# A table of shear modulus, elastic constant C13 and Poisson's ratio for crystals of space group R3m

Below you will find 13 crystals of space group R3m, together with their shear modulus, elastic constant C13 and Poisson's ratio. These numbers were calculated using VASP 6.6.1 and PBEsol.

| crystal | shear modulus (GPa) | C13 (GPa) | Poisson's ratio |
|---|---|---|---|
| Cd5Te2SeS2 | 15 | 35.0 | 0.3643 |
| TiWN | 88 | 206.2 | 0.3548 |
| Mg2TeS | 14 | 29.7 | 0.3529 |
| MgZn2CdS4 | 23 | 46.2 | 0.3445 |
| Ti2Si3C5 | 77 | 104.8 | 0.3263 |
| AlInO3 | 89 | 132.1 | 0.3043 |
| Al4P3N | 44 | 56.8 | 0.3028 |
| AlGaO3 | 102 | 107.7 | 0.2952 |
| Hf2NiPtSn2 | 76 | 94.2 | 0.2800 |
| Al2SbP | 35 | 35.6 | 0.2720 |
| Al3GaAs3P | 42 | 38.8 | 0.2645 |
| GeSn2N4 | 109 | 91.7 | 0.2559 |
| Ga5As2P3 | 49 | 36.9 | 0.2417 |

The shear modulus ranges from 14 GPa for Mg2TeS up to 109 GPa for GeSn2N4. In most cases, a crystal whose shear modulus is higher also has a higher elastic constant C13. Compared with TiWN, GeSn2N4 has the higher shear modulus (109 GPa against 88 GPa), yet its elastic constant C13 of 91.7 GPa is lower than the 206.2 GPa of TiWN. We see this again for Ga5As2P3 and MgZn2CdS4. Here Ga5As2P3 has the higher shear modulus, 49 GPa compared with 23 GPa for MgZn2CdS4. Even so, its elastic constant C13 is lower, at 36.9 GPa as opposed to 46.2 GPa. The mean shear modulus is 17 GPa for the 3 crystals that contain sulfur, and 71 GPa for those that do not. Whether every one of these crystals can be made is not something these calculations reveal, and some exist only on paper.